We calculated the mean nearest-neighbour distance and Debye temperature of 20 crystals with the Heusler structure with PBEsol in Quantum ESPRESSO 7.5, and the table collects the results.

| crystal | mean nearest-neighbour distance (Å) | elastic Debye temperature (K) |
|---|---|---|
| TaAlFe2 | 2.53 | 534.02 |
| AlGaCo2 | 2.45 | 521.29 |
| LiAl2Ru | 2.59 | 501.39 |
| AlGaRu2 | 2.58 | 483.58 |
| TiVRu2 | 2.60 | 474.62 |
| NaLi2As | 2.76 | 397.13 |
| ZrAlCu2 | 2.67 | 374.78 |
| RuWSi2 | 2.57 | 364.05 |
| V2WMo | 2.63 | 349.45 |
| Sc2NiPd | 2.77 | 346.27 |
| HfAlCu2 | 2.65 | 330.46 |
| ScAlPd2 | 2.73 | 320.72 |
| HfAlNi2 | 2.61 | 320.27 |
| TaInNi2 | 2.64 | 309.45 |
| HfZnCu2 | 2.63 | 290.49 |
| TiTaMo2 | 2.74 | 281.95 |
| LiAlAu2 | 2.69 | 245.34 |
| MgScAu2 | 2.86 | 241.97 |
| Mg2AgSb | 3.00 | 240.58 |
| Hf2CoPd | 2.77 | 211.86 |

The mean nearest-neighbour distance and the Debye temperature tend to move in opposite directions: a larger mean nearest-neighbour distance usually means a lower Debye temperature. The tendency does not hold for NaLi2As and HfZnCu2. Although NaLi2As has the larger mean nearest-neighbour distance, 2.76 Å compared with 2.63 Å, its Debye temperature of 397.13 K is higher than the 290.49 K of HfZnCu2. ZrAlCu2 and HfAlNi2 form a further exception: ZrAlCu2 has the larger mean nearest-neighbour distance (2.67 Å against 2.61 Å), yet its Debye temperature of 374.78 K is higher than the 320.27 K of HfAlNi2.